Below are 9 point defects in crystals that contain ruthenium. The columns give their distance to the site's neighbours, density of states near the Fermi level and change in volume per atom. These values come from LDA calculations in VASP.

| crystal | crystal structure | defect | mean distance to neighbours (Å) | DOS within 0.4 eV of the Fermi level (states/eV per atom) | change in volume (%) |
|---|---|---|---|---|---|
| Al4NiIr2Ru | R-3m | 25% Fe | 2.5459 | 0.6 | -0.9 |
| TiAlRu2 | P4/mmm | 25% Ag | 2.6629 | 0.4 | 3.6 |
| Ru5Mo | P-6m2 | 20% Co | 2.5861 | 1.0 | -3.4 |
| Al8Cu3Ru | C222 | Li-doped, cell of 36 atoms | 2.5695 | 0.4 | 0.5 |
| NiRu | R-3m | 6.25% Pt, −0.8% biaxial strain in the (0001) plane | 2.5945 | 1.3 | 1.0 |
| Ru2B3 | P6_3/mmc | 5.56% C | 1.7898 | 0.3 | -0.2 |
| RuO2 | rutile | 25% Co | 1.8791 | 0.6 | -4.5 |
| AlRu | CsCl type | Hg-doped, cell of 32 atoms | 2.6249 | 0.7 | 1.7 |
| Al4Ni2AgRu | P4/mmm | Cu-doped, cell of 32 atoms | 2.5045 | 0.4 | -1.4 |

The change in volume per atom ranges from -4.5 % to 3.6 %. The low end is RuO2 with 25% Co. The high end is TiAlRu2 with 25% Ag. The change in volume per atom mostly grows with the distance to the site's neighbours. A few crystals may break this pattern. Compare Ru5Mo with 20% Co with Ru2B3 with 5.56% C. The distance to the site's neighbours is larger for Ru5Mo with 20% Co, at 2.5861 Å against 1.7898 Å. The change in volume per atom of Ru5Mo with 20% Co, -3.4 %, is nevertheless smaller than that of Ru2B3 with 5.56% C, -0.2 %.